I ran 7 crystals of space group Cmcm through VASP at the r2SCAN+D3(BJ) level. The table gives their effective electron mass, mean nearest-neighbour distance and density. The mean atomic mass only depends on the formula. It isn't one of the calculated values.

| crystal | mean atomic mass (u) | electron mass (mₑ) | mean nearest-neighbour distance (Å) | density (g/cm³) |
|---|---|---|---|---|
| CuBiSeCl2 | 84 | 0.40 | 2.6124 | 6.20 |
| CuBiSCl2 | 75 | 0.46 | 2.5433 | 5.85 |
| CsAuO | 115 | 0.92 | 2.3429 | 6.42 |
| MgSiO3 | 20 | 0.40 | 1.8381 | 4.16 |
| NbAuSe2O7 | 51 | 0.67 | 1.8182 | 6.08 |
| AuC2N3 | 44 | 0.27 | 1.3169 | 5.35 |
| CuC2N3 | 22 | 0.37 | 1.2929 | 2.82 |

CsAuO has the largest effective electron mass, at 0.92 mₑ. AuC2N3 has the smallest, at 0.27 mₑ. If you sort by density, the effective electron mass mostly rises along with it. A higher density tends to mean a larger effective electron mass. CuBiSeCl2 and CuBiSCl2 go against this. CuBiSeCl2 has the higher density of the two (6.20 g/cm³ against 5.85 g/cm³), but its effective electron mass is smaller: 0.40 mₑ against 0.46 mₑ. The mean effective electron mass is 0.66 mₑ for the 3 crystals that contain oxygen. For all others it is 0.38 mₑ. A similar density doesn't mean a similar effective electron mass. CuBiSeCl2 has 6.20 g/cm³ and NbAuSe2O7 has 6.08 g/cm³, yet their effective electron masses are 0.40 mₑ and 0.67 mₑ.

These calculations do not show whether all of these crystals can be made. Some exist only on paper.